Below, 7 point defects in crystals that contain lithium are listed together with their gap between filled and empty levels and change in volume per atom. All values were obtained from calculations with r2SCAN in VASP 6.6.1.

```
crystal    crystal structure                      defect  gap between filled and empty levels (eV)  change in volume (%)
SrLiTiH6               F-43m  Zn-doped, cell of 36 atoms                                     0.000                -1.177
Cs2LiYCl6              Fm-3m  Tl-doped, cell of 40 atoms                                     5.471                -0.772
Li2GeO3               Cmc2_1  Al-doped, cell of 36 atoms                                     0.626                -0.174
LiF                rock salt   H-doped, cell of 54 atoms                                     8.306                 0.082
Li2GePbS4              I-42m  Ga-doped, cell of 32 atoms                                     0.000                 0.195
LiVPO5                  Pnma  Mg-doped, cell of 32 atoms                                     0.000                 0.410
Li3TaO4                I-43m  Mg-doped, cell of 32 atoms                                     0.130                 0.655
```

The gap between filled and empty levels and the change in volume per atom vary largely independently of each other in the table. For the 3 crystals that contain oxygen, the mean gap between filled and empty levels amounts to 0.252 eV. For all others it is 3.444 eV.